Density and band gap calculated for crystals of space group Pm-3m that contain selenium

For 8 crystals of space group Pm-3m that contain selenium, the density and band gap were computed at the r2SCAN level with GPAW. The results are collected in the table. The mean atomic mass is not a result of the calculations but follows directly from the formula.

| crystal | mean atomic mass (u) | density (g/cm³) | band gap (eV) |
|---|---|---|---|
| Cd4TeSe3 | 102 | 6.974 | 0.000 |
| Zn4TeSe3 | 78 | 6.493 | 0.000 |
| Pb4Te3Se | 161 | 8.009 | 0.322 |
| NbSe | 86 | 6.707 | 0.000 |
| Pb4TeSe3 | 149 | 8.037 | 0.452 |
| Mg3ZnSe4 | 57 | 4.693 | 0.000 |
| Li3TlSe3 | 66 | 4.472 | 0.000 |
| Se | 79 | 5.900 | 0.000 |

Where the mean atomic mass is higher, the density is, as a rule, higher too. This tendency is not followed by Pb4Te3Se and Pb4TeSe3. Although Pb4Te3Se has the higher mean atomic mass (161 u against 149 u), its density is lower (8.009 g/cm³ against 8.037 g/cm³).

Of all entries, the density is highest for Pb4TeSe3 (8.037 g/cm³) and lowest for Li3TlSe3 (4.472 g/cm³). When the 4 crystals that contain tellurium are taken separately, their mean density is 7.378 g/cm³, against 5.443 g/cm³ for all others.